## Calculated minimum direct gaps of crystals of four elements

In the unnamed code, with HSE06, the minimum direct gaps were calculated for 17 crystals of four elements, and the table reports the results. Before these calculations, all structures were relaxed with r2SCAN. The mean atomic mass is not a calculated result but follows from the formula.

| crystal | structure | mean atomic mass (u) | minimum direct gap (eV) |
|---|---|---|---|
| AgSiBO4 | I-4 | 30.1 | 4.978 |
| SrSc2TiO6 | P4/mmm | 32.1 | 1.169 |
| AgGeBO4 | I-4 | 36.5 | 4.152 |
| YSc3InN5 | R3m | 40.9 | 2.406 |
| NaTi2BiO6 | R3 | 42.4 | 4.139 |
| Mg5TeSe3S | Imm2 | 51.8 | 2.890 |
| SrSn2PbO6 | P4/mmm | 62.8 | 4.112 |
| CaCdSn2P4 | I-4 | 64.2 | 1.488 |
| Zn3Cd3Se2S4 | P3m1 | 68.3 | 2.224 |
| Ga5SbAs3P | R3m | 72.6 | 0.505 |
| AlIn3As2P2 | R3m | 72.9 | 1.211 |
| ZrZnCu2Se4 | I-42m | 74.9 | 1.803 |
| In2CuAuS4 | I-4 | 77.3 | 0.815 |
| AlGaAu2S4 | I-4 | 77.4 | 1.479 |
| Cd3TeSeS | Imm2 | 96.0 | 1.389 |
| ZnAu2SiSe4 | I-4 | 100.4 | 0.838 |
| Bi4PIO4 | C2/m | 105.8 | 1.026 |

The minimum direct gap ranges from 0.505 eV for Ga5SbAs3P to 4.978 eV for AgSiBO4. Crystals with a higher mean atomic mass mostly have a smaller minimum direct gap. An exception is Zn3Cd3Se2S4 against SrSc2TiO6: Zn3Cd3Se2S4 has the higher mean atomic mass of the two (68.3 u against 32.1 u), yet its minimum direct gap of 2.224 eV is larger than that of SrSc2TiO6 (1.169 eV).